## Computed density of states near the Fermi level and defect formation energy for point defects in crystals that contain beryllium

Computed with PBE (VASP): density of states near the Fermi level and defect formation energy for 11 point defects in crystals that contain beryllium.

| crystal | crystal structure | defect | DOS within 0.4 eV of the Fermi level (states/eV per atom) | defect formation energy (eV) |
|---|---|---|---|---|
| CaBe2Ge2 | P4/nmm | Ca interstitial, cell of 31 atoms | 0.16 | 4.157 |
| YNbBe2Si2 | P-3m1 | Be-on-Si antisite, cell of 24 atoms | 0.29 | 1.093 |
| HfMnBe24 | C2/m | Be vacancy (site 1 of 10), cell of 25 atoms | 0.25 | 2.133 |
| Be4NiSi | F-43m | Ni vacancy, cell of 23 atoms | 0.24 | 2.254 |
| BeGeAsP | Pm | Ge interstitial, cell of 33 atoms | 0.17 | 2.923 |
| Be5Pd | Imm2 | Be vacancy (site 3 of 3), −0.5% biaxial strain in the (110) plane, cell of 35 atoms | 0.15 | 1.162 |
| BeAl2Ni3 | Cmmm | Al-on-Ni antisite (12-fold site), cell of 24 atoms | 0.39 | 1.247 |
| TiBe12 | I4/mmm | Ti vacancy, cell of 51 atoms | 0.21 | 2.320 |
| MgBe4Au3 | R3 | Mg vacancy, cell of 31 atoms | 0.24 | 1.171 |
| Be12Pt | I4/mmm | Be vacancy (site 1 of 3), cell of 51 atoms | 0.15 | 0.072 |
| TiBeB | P-6m2 | Be vacancy, cell of 23 atoms | 0.51 | 2.478 |

The Ca interstitial in CaBe2Ge2 tops the table in defect formation energy with 4.157 eV, while the Be vacancy in Be12Pt sits at the bottom with 0.072 eV. The defect formation energy says little about the density of states near the Fermi level here. Defect energies here are for neutral defects, with atoms exchanged with the pure elements.